**Results for point defects in crystals that contain gallium: defect formation energy and maximum gap near the Fermi level**

The following table lists 10 point defects in crystals that contain gallium together with their defect formation energy and maximum gap near the Fermi level, values that were obtained from LDA calculations carried out in Quantum ESPRESSO 7.5.

| crystal | crystal structure | defect | defect formation energy (eV) | max. gap near the Fermi level (eV) |
|---|---|---|---|---|
| AlGaIn2N4 | Pm | In-on-Ga antisite, cell of 32 atoms | 1.4 | 1.025 |
| AlGa2In3N6 | P31m | N vacancy (next to 1 Ga and 3 In), cell of 35 atoms | 2.0 | 1.460 |
| Al2GaInN4 | P-42m | Ga-on-In antisite, cell of 32 atoms | -1.4 | 2.141 |
| LiGaO2 | R-3m | Li-on-Ga antisite, cell of 28 atoms | 4.1 | 4.426 |
| GaN | zinc blende | N interstitial, cell of 33 atoms | 4.6 | 1.166 |
| MgGaInO4 | R3m | In-on-Ga antisite, cell of 28 atoms | 1.4 | 2.137 |
| GaAlN2 | P3m1 | H interstitial, cell of 37 atoms | 3.1 | 2.412 |
| Ga3AlN4 | P3m1 | Al-on-Ga antisite (site 3 of 3), cell of 32 atoms | -1.8 | 2.644 |
| Al5GaN6 | Cm | Ga-on-Al antisite (site 1 of 5), cell of 36 atoms | 1.9 | 3.785 |
| GaAl3N4 | P-43m | H interstitial, cell of 33 atoms | 2.9 | 3.121 |

No clear relation between the defect formation energy and the maximum gap near the Fermi level emerges from these results. For the 7 crystals that contain aluminium, the defect formation energy averages 1.2 eV, whereas for the remaining crystals it averages 3.4 eV. Within this set, the N interstitial in GaN has the highest defect formation energy, at 4.6 eV, whereas the Al-on-Ga antisite in Ga3AlN4 has the lowest defect formation energy, at -1.8 eV.

Here the defects carry no charge, and their energies are defined with respect to atoms exchanged with the pure elements.